Films that contain zirconium and their calculated electron affinity and minimum direct gap

The table below lists the electron affinity and minimum direct gap of 14 films that contain zirconium, all calculated with PBE in VASP 6.6.1.

```
crystal          crystal structure                     film  electron affinity (eV)  minimum direct gap (eV)
ZrHf3O8(010)                  Immm                   10.3 Å                     4.4                     2.67
SrZrO3(100)                   Pnma                    8.8 Å                     2.2                     3.54
Sr2ZrHfO6(100)                I4/m                    5.8 Å                     1.7                     3.68
MgZrO3(11-20)                  R3c                   10.7 Å                     2.8                     3.82
ZrTiPb2O6(010)                Amm2                   16.1 Å                     2.8                     2.53
Zr3Sn2O10(100)                   –   9 Å, Sn at the surface                     5.2                     0.83
ZrO2(100)                 P4_2/nmc                   12.7 Å                     2.2                     3.33
Zr2Hf3O10(001)                   –   8 Å, Zr at the surface                     2.1                     2.97
BaSrZr2O6(100)               I-42m                   11.8 Å                     2.2                     3.60
ZrTiN2O(010)                    Cc                    5.4 Å                     3.9                     1.90
ZrGeSeO3(001)                    –  11 Å, Se at the surface                     4.5                     0.75
ZrHfO4(100)                   Cmmm                   10.3 Å                     4.4                     2.65
ZrHfTi2O8(100)                Imm2                   10.1 Å                     5.4                     1.72
Zr2Ti2SeO7(100)                  –   8 Å, Se at the surface                     4.5                     2.46
```

Of all the crystals in the table, MgZrO3(11-20) has the largest minimum direct gap, 3.82 eV, and ZrGeSeO3(001) the smallest, 0.75 eV. Crystals with a larger minimum direct gap mostly have a smaller electron affinity. MgZrO3(11-20) and Zr2Hf3O10(001) go against this. Although MgZrO3(11-20) has the larger minimum direct gap of the two (3.82 eV and 2.97 eV), its electron affinity of 2.8 eV is larger than the 2.1 eV of Zr2Hf3O10(001). Of the crystals in the table, 3 contain strontium. Their mean minimum direct gap is 3.61 eV, while that of the others is 2.33 eV.